Films that contain aluminium and their density of states near the Fermi level, surface energy, mean nearest-neighbour distance and work function

Calculations with r2SCAN in the unnamed plane-wave code gave the density of states near the Fermi level, surface energy, mean nearest-neighbour distance and work function of 7 films that contain aluminium. The table shows the results.

| crystal | crystal structure | film | DOS within 0.2 eV of the Fermi level (states/eV per atom) | surface energy (J/m²) | mean nearest-neighbour distance (Å) | work function (eV) |
|---|---|---|---|---|---|---|
| Al2CoRu(110) | Heusler | 6.2 Å | 0.67 | 2.513 | 2.493 | 4.8 |
| AlCoAg(110) | I4mm | 12.2 Å | 0.51 | 1.682 | 2.459 | 4.7 |
| TiAlCu2(110) | P4mm | 4.1 Å | 0.71 | 1.624 | 2.472 | 4.3 |
| TiTaAl4(010) | Amm2 | 9.7 Å | 0.48 | 1.937 | 2.731 | 4.3 |
| NbAl5(10-10) | P6_322 | 4.3 Å | 0.72 | 1.833 | 2.678 | 4.2 |
| ThAl2(11-20) | P6/mmm | 6.6 Å | 0.94 | 1.565 | 2.797 | 4.1 |
| Th2Al(101) | I4/mcm | 13.5 Å | 1.08 | 1.299 | 3.065 | 3.1 |

The work function ranges from 3.1 eV for Th2Al(101) to 4.8 eV for Al2CoRu(110). The density of states near the Fermi level tends to fall as the work function rises. When the work function is larger, the density of states near the Fermi level is mostly lower. Al2CoRu(110) and TiTaAl4(010) break the pattern. The work function is 4.8 eV for Al2CoRu(110) and 4.3 eV for TiTaAl4(010). The density of states near the Fermi level is 0.67 states/eV per atom for Al2CoRu(110) and 0.48 states/eV per atom for TiTaAl4(010), so that of Al2CoRu(110) is higher.